## Calculated values for crystals that contain oxygen, band gaps

The following table gives calculated band gaps for 10 crystals that contain oxygen. The calculations used WC and were carried out in Quantum ESPRESSO. Structural relaxation was done separately, with r2SCAN, ahead of the calculations reported here. The mean atomic mass is listed for reference only. It is taken from the formula and was not calculated.

```
crystal     structure  band gap (eV)  mean atomic mass (u)
Ba2HfTiO6      P4/mmm            1.8                    60
Cu2SiO4         I-42m            0.0                    31
Ta2Nb4O15          Cm            2.7                    46
TiTaNb2O8          Pm            0.0                    45
Ca3HfTi2O9      P-3m1            2.3                    36
In2NiO4        I4/mmm            0.0                    50
La2AsO2        I4/mmm            0.0                    77
TiSnO3           I4/m            1.3                    43
PbTiO3           P4mm            1.8                    61
Ta2O5            Cmmm            2.2                    63
```

Comparing the mean atomic mass column with the band gap column, we find no clear pattern between the two.